Calculated band gaps of crystals that contain magnesium

For 17 crystals that contain magnesium, the table gives the band gaps as calculated with GLLB-SC in GPAW 26.7.0. The structures entering these calculations are those obtained earlier by relaxation with PBEsol. Unlike the other columns, the mean atomic mass is taken from the formula, not from the calculations.

| crystal | structure | mean atomic mass (u) | band gap (eV) |
|---|---|---|---|
| Mg3Al2N4 | C2/c | 20 | 4.942 |
| MgSnB2O6 | R-3 | 26 | 6.697 |
| Mg3P2 | Pn-3m | 27 | 2.488 |
| MgS | zinc blende | 28 | 6.371 |
| MgSiS3 | Cc | 30 | 4.854 |
| Mg3Zn5O8 | P3m1 | 33 | 3.222 |
| Sr2MgB2S6 | C2/m | 38 | 3.249 |
| Mg3ZnSeS3 | Pmm2 | 39 | 4.819 |
| Mg5Cd3S8 | P-4 | 45 | 4.536 |
| MgCdS2 | I-42d | 50 | 4.135 |
| Mg3CdI2N2 | Cmm2 | 58 | 2.082 |
| CaMg2CdI2N2 | Cmm2 | 60 | 2.361 |
| Mg3Sb2 | Pn-3m | 63 | 1.609 |
| MgZn5Te3S3 | P3m1 | 69 | 1.115 |
| MgZn2Te2Se | Imm2 | 82 | 2.241 |
| MgZn2Te3 | P-4m2 | 90 | 2.557 |
| MgCd2HgSe4 | Cm | 96 | 1.541 |

The band gap and the mean atomic mass mostly move in opposite directions: crystals with a larger band gap usually show a lower mean atomic mass. The tendency does not hold for Mg3ZnSeS3 and Mg3P2. Although Mg3ZnSeS3 has a larger band gap (4.819 eV, compared with 2.488 eV), its mean atomic mass is higher: 39 u against 27 u. MgZn2Te3 and Mg3CdI2N2 form a second exception: MgZn2Te3 has the larger band gap (2.557 eV against 2.082 eV), yet its mean atomic mass is higher (90 u against 58 u).